I ran r2SCAN+D3(BJ) calculations in VASP for 8 crystals of space group Cm that contain selenium, and the table below gives the formation energy, lattice parameter c and Young's modulus that came out of them. The column with the mean atomic mass needs no calculation, as it is fixed by the formula.

| crystal | mean atomic mass (u) | formation energy (eV/atom) | c (Å) | Young's modulus (GPa) |
|---|---|---|---|---|
| Al2SeS | 41 | −0.87 | 5.4805 | 36.3 |
| AlInSe2 | 75 | −0.76 | 6.7035 | 41.7 |
| Ga2SeS | 63 | −0.67 | 5.2420 | 42.0 |
| Al3InSe4 | 64 | −0.77 | 6.5901 | 44.2 |
| In2SeS | 85 | −0.69 | 4.6430 | 46.0 |
| Sb2Te2Se | 116 | −0.17 | 7.2348 | 47.4 |
| Sb4TeSe5 | 101 | −0.26 | 7.0383 | 51.8 |
| W3Se5S | 109 | −0.67 | 6.7681 | 91.3 |

The Young's modulus and the mean atomic mass broadly go together here, so that a higher Young's modulus usually comes with a higher mean atomic mass. Ga2SeS and AlInSe2 go against the trend. With a Young's modulus of 42.0 GPa, Ga2SeS lies above AlInSe2 at 41.7 GPa, while its mean atomic mass is lower, at 63 u against 75 u. Among the crystals that contain aluminium, of which there are 3, the mean Young's modulus comes to 40.7 GPa. The other crystals have a mean of 55.7 GPa.